**Calculated density, mean nearest-neighbour distance and elastic constant C44 for crystals of three elements**

I ran rev-vdW-DF2 calculations in Quantum ESPRESSO for 14 crystals of three elements, and the table collects the resulting density, mean nearest-neighbour distance and elastic constant C44. Unlike the other columns, the mean atomic mass does not depend on the calculations. It is given by the formula.

```json
[
  {"crystal": "CdH2O2 (P-3m1)", "mean atomic mass (u)": 29.28, "density (g/cm³)": 4.811, "mean nearest-neighbour distance (Å)": 1.2562, "C44 (GPa)": 18.0},
  {"crystal": "Si3SnO6 (R3)", "mean atomic mass (u)": 29.90, "density (g/cm³)": 3.758, "mean nearest-neighbour distance (Å)": 1.8596, "C44 (GPa)": 5.2},
  {"crystal": "KZnF3 (cubic perovskite)", "mean atomic mass (u)": 32.29, "density (g/cm³)": 3.952, "mean nearest-neighbour distance (Å)": 2.2083, "C44 (GPa)": 33.3},
  {"crystal": "Cd3H4O5 (P-3m1)", "mean atomic mass (u)": 35.10, "density (g/cm³)": 5.363, "mean nearest-neighbour distance (Å)": 1.4369, "C44 (GPa)": 10.0},
  {"crystal": "KCdF3 (cubic perovskite)", "mean atomic mass (u)": 41.70, "density (g/cm³)": 4.008, "mean nearest-neighbour distance (Å)": 2.3935, "C44 (GPa)": 13.5},
  {"crystal": "Al2TeSe (R3m)", "mean atomic mass (u)": 65.13, "density (g/cm³)": 3.825, "mean nearest-neighbour distance (Å)": 2.5651, "C44 (GPa)": 7.9},
  {"crystal": "SnSeS (P3m1)", "mean atomic mass (u)": 76.58, "density (g/cm³)": 5.140, "mean nearest-neighbour distance (Å)": 2.6564, "C44 (GPa)": 9.9},
  {"crystal": "P2Te2Se (R-3m)", "mean atomic mass (u)": 79.22, "density (g/cm³)": 5.393, "mean nearest-neighbour distance (Å)": 2.7288, "C44 (GPa)": 18.9},
  {"crystal": "HfSeS (P3m1)", "mean atomic mass (u)": 96.51, "density (g/cm³)": 6.817, "mean nearest-neighbour distance (Å)": 2.5861, "C44 (GPa)": 11.2},
  {"crystal": "As2Te2Se (R-3m)", "mean atomic mass (u)": 96.80, "density (g/cm³)": 6.030, "mean nearest-neighbour distance (Å)": 2.8327, "C44 (GPa)": 23.0},
  {"crystal": "MoTeSe (P6_3mc)", "mean atomic mass (u)": 100.84, "density (g/cm³)": 7.303, "mean nearest-neighbour distance (Å)": 2.6119, "C44 (GPa)": 18.9},
  {"crystal": "In2TeSe (R3m)", "mean atomic mass (u)": 109.05, "density (g/cm³)": 5.489, "mean nearest-neighbour distance (Å)": 2.7674, "C44 (GPa)": 8.8},
  {"crystal": "HgGeSe (P3m1)", "mean atomic mass (u)": 117.40, "density (g/cm³)": 7.550, "mean nearest-neighbour distance (Å)": 2.7799, "C44 (GPa)": 9.5},
  {"crystal": "SiBiTe3 (P-31m)", "mean atomic mass (u)": 123.97, "density (g/cm³)": 6.125, "mean nearest-neighbour distance (Å)": 2.6271, "C44 (GPa)": 9.4}
]
```

For these crystals, knowing the elastic constant C44 does not help much in guessing the density. The elastic constant C44 is highest for KZnF3, with 33.3 GPa, and lowest for Si3SnO6, with 5.2 GPa.